The formation energy and Young's modulus given here for 12 crystals that contain gallium are results of SevenNet-0+D3(BJ) calculations run in SevenNet 0.13.0.

```
crystal,formation energy (eV/atom),Young's modulus (GPa)
Ga2Tl2TeSe3 (P3m1),-0.27,20.33
AlGa2Tl3TeSe5 (Cm),-0.38,29.44
Ga8Se5S3 (P3m1),-0.62,35.29
Ga3InS4 (P3m1),-0.68,36.61
Ga3InSe4 (P3m1),-0.54,39.22
GaSBr (Pmmn),-0.84,40.76
Ga4SbAsP2 (Pmm2),-0.28,68.16
GaBP2O8 (P-4),-2.24,78.71
La2AlGaO6 (R-3),-3.14,151.40
Ga4SiSnO10 (Amm2),-1.99,174.05
AlGaInN3 (Cc),-0.72,214.99
Sc5GaN6 (C2/m),-1.81,297.84
```

The Young's modulus ranges from 20.33 GPa for Ga2Tl2TeSe3 to 297.84 GPa for Sc5GaN6. As a tendency, the formation energy and the Young's modulus move in opposite directions. An exception appears when Ga4SbAsP2 is compared with Ga8Se5S3. With a formation energy of -0.28 eV/atom against -0.62 eV/atom, Ga4SbAsP2 has the higher formation energy, while its Young's modulus (68.16 GPa) is higher than that of Ga8Se5S3 (35.29 GPa).